**Calculated densities of states near the Fermi level of crystals that contain vanadium**

VASP calculations with optB86b-vdW give the densities of states near the Fermi level listed here for 8 crystals that contain vanadium. The crystal structures were relaxed beforehand with PBE. Unlike the other columns, mean atomic mass needs no calculation beyond the formula.

\begin{tabular}{lrr}
\hline
crystal & mean atomic mass (u) & DOS within 0.2 eV of the Fermi level (states/eV per atom) \\
\hline
V3B2 (P4/mbm) & 34.9 & 0.36 \\
V3Ir (Pm-3n) & 86.3 & 0.71 \\
VCoRuSi6 (P3m1) & 42.2 & 0.52 \\
TiVSi4 (F222) & 35.2 & 0.34 \\
V3Ni (Pm-3n) & 52.9 & 1.42 \\
V2Te3 (R-3) & 96.9 & 1.04 \\
TiVW2 (P2/m) & 116.6 & 1.24 \\
Ti3VSi4 (Pmmm) & 38.4 & 0.65 \\
\hline
\end{tabular}

Where the density of states near the Fermi level is higher, the mean atomic mass is usually higher too. The trend fails for V3Ni against V2Te3. Density of states near the Fermi level: 1.42 states/eV per atom and 1.04 states/eV per atom. Mean atomic mass: 52.9 u and 96.9 u. So V3Ni has the higher density of states near the Fermi level, yet its mean atomic mass is lower. Of all crystals here, V3Ni has the highest density of states near the Fermi level and TiVSi4 the lowest. Split by whether they contain silicon, the crystals give mean density of states near the Fermi level values of 0.50 states/eV per atom (3 crystals) and 0.95 states/eV per atom (the rest).